## Crystals of space group R3m: formation energy and band gap

This brief covers 10 crystals of space group R3m. The formation energy and band gap in the table come from my HSE06 calculations in VASP. I took the mean atomic mass from the formula, not from the calculations.

```
crystal,mean atomic mass (u),formation energy (eV/atom),band gap (eV)
AgAsSe2,85.2,-0.0503,0.5
GaInS2,62.2,-0.4727,1.2
NaAsSe2,64.0,-0.5026,1.0
SnPb4TeSe4,139.1,-0.5379,0.6
MgHg3Se2S2,106.0,-0.5602,0.5
ZnInAsSe,83.5,-0.5754,1.0
ZnAlAsSe,61.6,-0.7515,2.4
MgCd3Se2S2,72.9,-0.9244,1.8
ScCdPS,55.1,-0.9905,2.8
MgZn3Se2S2,55.3,-1.0461,2.7
```

The series MgZn3Se2S2 2.7 eV, MgCd3Se2S2 1.8 eV, MgHg3Se2S2 0.5 eV varies a single element down its group. The band gap falls throughout. Crystals with a higher mean atomic mass mostly have a smaller band gap, though not in every case. Compare SnPb4TeSe4 with AgAsSe2: SnPb4TeSe4 has the higher mean atomic mass (139.1 u versus 85.2 u), but a band gap (0.6 eV) that is larger than that of AgAsSe2 (0.5 eV). Mean band gap: 2.0 eV for the 3 crystals that contain zinc, 1.2 eV for all others. I note that GaInS2 and ZnAlAsSe are close in mean atomic mass, 62.2 u versus 61.6 u, yet far apart in band gap, 1.2 eV versus 2.4 eV. These calculations do not show whether every one of these crystals can be made, and some exist only on paper.